### Computed minimum direct gaps for crystals that contain magnesium

For 14 crystals that contain magnesium, the table gives the minimum direct gaps as SCAN calculations in GPAW 26.7.0 yield them. A prior relaxation with PBEsol supplies the crystal structures for these calculations. We derive the mean atomic mass from the formula rather than from the calculations.

\begin{tabular}{lrrr}
\hline
crystal & structure & minimum direct gap (eV) & mean atomic mass (u) \\
\hline
MgSiN2 & R3m & 2.06 & 20 \\
Mg3ZnO4 & Pm-3m & 4.20 & 25 \\
Mg3P2 & P-3m1 & 2.51 & 27 \\
MgGeO3 & R-3 & 4.71 & 29 \\
MgZnO2 & Pmc2\_1 & 2.59 & 30 \\
MgZnO2 & P3m1 & 2.24 & 30 \\
MgCdSn2O6 & R3 & 2.43 & 47 \\
MgHgHF3 & Cmcm & 3.71 & 47 \\
MgZn2SeS2 & P3m1 & 2.35 & 50 \\
Mg3Sb2 & P-3m1 & 1.49 & 63 \\
Mg2ZnCdSe4 & Pm & 1.91 & 68 \\
MgZnTe2 & P3m1 & 1.70 & 86 \\
Mg2ZnCdTe4 & Pm & 1.66 & 92 \\
MgCd2Te3 & I-4m2 & 1.61 & 105 \\
\hline
\end{tabular}

Mg3Sb2 has the smallest minimum direct gap of the set and MgGeO3 the largest, with 1.49 eV and 4.71 eV. A higher mean atomic mass usually goes with a smaller minimum direct gap, although the trend is not strict. One exception involves MgHgHF3 and MgSiN2. Although MgHgHF3 has the higher mean atomic mass, with 47 u against 20 u, its minimum direct gap of 3.71 eV is larger than that of MgSiN2, 2.06 eV. The 5 crystals that contain oxygen have a mean minimum direct gap of 3.23 eV, the others one of 2.11 eV.